We compute the volumes per atom of 15 crystals that contain platinum with PBE, using CP2K, and collect the results in the table below. The mean atomic mass column reflects the composition only and is not a result of the calculations.

```
crystal          structure  mean atomic mass (u)  volume per atom (Å³)
PtIrO4                Cmmm                 75.22                11.107
Co2NiPtSi4              Pm                 60.50                12.795
Co3PtSi3Ge              Pm                 66.10                13.062
Ni2Pd3PtSi3           Amm2                 79.55                13.527
NiPt                 P-3m1                126.89                13.765
NiPdPtRu3             Pmm2                110.57                13.960
Pd3PtSi4              P4mm                 78.34                14.648
Ti3CoPt2Si2Ge         Amm2                 80.17                14.710
PdPt3Si4            P2_1/m                100.50                15.315
Ta4Al11Pt             C222                 75.98                15.899
PdPt3Si2Ge2             Pm                111.64                16.183
Pt4SiGe               Cmmm                146.84                16.489
Hf3Pt             P6_3/mmc                182.64                19.923
PtSi           zinc blende                111.58                20.064
PtSn3P2                 P1                102.19                23.883
```

The table spans volume per atom values between 11.107 Å³, for PtIrO4, and 23.883 Å³, for PtSn3P2. The volume per atom and the mean atomic mass follow a common trend: where the volume per atom is larger, the mean atomic mass is usually higher too. The trend does not hold for Ta4Al11Pt and NiPt. Although the volume per atom of Ta4Al11Pt is larger (15.899 Å³ against 13.765 Å³), its mean atomic mass is lower (75.98 u against 126.89 u). The mean atomic mass separates Hf3Pt (182.64 u) from PtSi (111.58 u), even though their volume per atom nearly matches (19.923 Å³ and 20.064 Å³).